For 13 crystals of space group R-3m, the volume per atom and net spin moment per atom outside the frozen 4f shells were calculated with PBE using VASP 6.6.1, and the results are collected in the following table. The column for the mean atomic mass requires no calculation, as its values are determined by the chemical formula alone.

```
crystal      mean atomic mass (u)  volume per atom (Å³)  net moment per atom, without frozen 4f (μB)
Tm2Al6NiSi4                    52                  18.7                                         0.00
Ca2ErGa7Fe2                    71                  18.4                                         0.00
Dy2FeCu4Ir2                   113                  16.3                                         0.00
Ho5Cr2B6                       76                  15.2                                         0.00
Dy2Y2Ga5Co9                    77                  15.1                                         0.14
Dy5Co2B6                       77                  15.0                                         0.00
Pr4Ni3Ir7C4                   119                  14.9                                         0.00
Nd2Co12Os5                    102                  14.1                                         0.82
ErCd2Co9                       77                  13.7                                         1.11
Dy2Fe15Co2                     67                  13.3                                         1.94
Ho4Mn3B6                       68                  13.3                                         0.10
Sm2Fe5Ni12                     68                  13.0                                         0.92
Er2Fe17C3                      60                  12.1                                         1.55
```

Sorting the crystals by net spin moment per atom outside the frozen 4f shells reveals a general tendency for the volume per atom to be smaller where the net spin moment per atom outside the frozen 4f shells is larger. Comparing Dy2Y2Ga5Co9 with Pr4Ni3Ir7C4 shows a departure from the tendency: Dy2Y2Ga5Co9 has the larger net spin moment per atom outside the frozen 4f shells (0.14 μB versus 0.00 μB) but the larger volume per atom (15.1 Å³ versus 14.9 Å³). The same kind of departure appears for Nd2Co12Os5 and Ho4Mn3B6. The net spin moment per atom outside the frozen 4f shells is larger for Nd2Co12Os5 than for Ho4Mn3B6 (0.82 μB and 0.10 μB), and yet the volume per atom of Nd2Co12Os5 is larger (14.1 Å³, compared with 13.3 Å³).